This table gives formation energy and volume per atom for 15 crystals of space group I4/mmm. Calculations done in VASP 6.6.1 at the r2SCAN level. Mean atomic mass is not a calculated result. It follows from the formula.

| crystal | formation energy (eV/atom) | volume per atom (Å³) | mean atomic mass (u) |
|---|---|---|---|
| AuPd3 | -0.058 | 15.60 | 129 |
| CaAg3 | -0.164 | 20.39 | 91 |
| AlMo2 | -0.173 | 15.47 | 73 |
| Al3Cu4 | -0.179 | 12.79 | 48 |
| Li3Pd | -0.266 | 14.54 | 32 |
| Sn5Te4Se | -0.278 | 31.34 | 118 |
| Sn4PbTe5 | -0.310 | 32.91 | 132 |
| Zn2Pd3 | -0.523 | 14.19 | 90 |
| LaNi2Ge2 | -0.716 | 17.33 | 80 |
| TaPt2 | -0.807 | 16.20 | 190 |
| CsO2 | -0.845 | 23.06 | 55 |
| Sr2Bi | -0.944 | 39.52 | 128 |
| ZrPb2O4 | -2.217 | 15.75 | 81 |
| Na2La2Si3O10 | -3.001 | 10.73 | 33 |
| Sr2SiO4 | -3.099 | 12.05 | 38 |

Trend: larger volume per atom, higher mean atomic mass. It holds for most rows, not all. Compare CsO2 and AuPd3. CsO2 has the larger volume per atom, 23.06 Å³ against 15.60 Å³. But its mean atomic mass is lower, 55 u against 129 u. Largest value of volume per atom is for Sr2Bi (39.52 Å³). Smallest is for Na2La2Si3O10 (10.73 Å³).